Table of calculated lattice parameter a and density: crystals of the Cu3Au type

The following table gives the lattice parameter a and density of 9 crystals of the Cu3Au type, as calculated in VASP with PBE.

| crystal | a (Å) | density (g/cm³) |
|---|---|---|
| Zr3Mn | 4.293 | 6.9 |
| Sr3Ni | 5.281 | 3.6 |
| RbAg3 | 4.684 | 6.6 |
| HgH3 | 3.298 | 9.4 |
| RhTe3 | 4.585 | 8.4 |
| CsRh3 | 4.197 | 9.9 |
| Zr3S | 4.255 | 6.6 |
| VMo3 | 3.962 | 9.0 |
| Sc3H | 4.343 | 2.8 |

In most cases, a higher density goes together with a smaller lattice parameter a. Compare RhTe3 and Zr3S: the density is higher for RhTe3 (8.4 g/cm³ as opposed to 6.6 g/cm³), yet the lattice parameter a of RhTe3 is larger, at 4.585 Å against 4.255 Å. The lattice parameter a ranges from 3.298 Å for HgH3 to 5.281 Å for Sr3Ni.